In this round I calculated density, band gap and volume per atom for 13 crystals that contain sulfur using VASP with PBE+D3(BJ), and I list the values here. Mean atomic masses follow from the formulas alone. They are not output of the calculations.

```
crystal     structure  density (g/cm³)  band gap (eV)  volume per atom (Å³)  mean atomic mass (u)
PH12C6SN3         R3m            1.541           4.19                   8.9                  8.23
MoS2              R3m            5.151           0.81                  17.2                 53.36
WS2                P1            7.897           0.95                  17.4                 82.65
WS2            Pmc2_1            7.618           0.00                  18.0                 82.65
WS2              P2_1            7.545           0.00                  18.2                 82.65
MoS2             C2/m            4.841           0.00                  18.3                 53.36
TaS2        CdI2 type            7.332           0.00                  18.5                 81.69
GaS          P6_3/mmc            3.923           1.56                  21.5                 50.89
Ga8TeS7            Pm            4.159           1.00                  22.7                 56.86
CaS2             R-3m            2.501           0.00                  23.1                 34.73
Sb2S3            Pnma            4.819           1.22                  23.4                 67.94
PbS         rock salt            7.608           0.37                  26.1                119.63
As10Se12S3         P1            4.266           0.14                  27.9                 71.72
```

Of the crystals in the table, WS2 (P1) has the highest density (7.897 g/cm³) and PH12C6SN3 the lowest density (1.541 g/cm³). As far as I can see, the density tends to follow the mean atomic mass: where the mean atomic mass is higher, the density is usually higher too.

The trend fails for As10Se12S3 and MoS2 (R3m). As10Se12S3 leads in mean atomic mass, 71.72 u to 53.36 u, and yet its density of 4.266 g/cm³ is lower than the 5.151 g/cm³ of MoS2 (R3m). As10Se12S3 is less dense than MoS2 (R3m) even though its atoms are heavier. The reason is that they take up more room: the volume per atom is 27.9 Å³ against 17.2 Å³. Since density is the mean atomic mass divided by the volume per atom, this accounts for the difference. The mean density differs between the two groups, at 7.687 g/cm³ for the 3 crystals that contain tungsten and 4.614 g/cm³ for all others.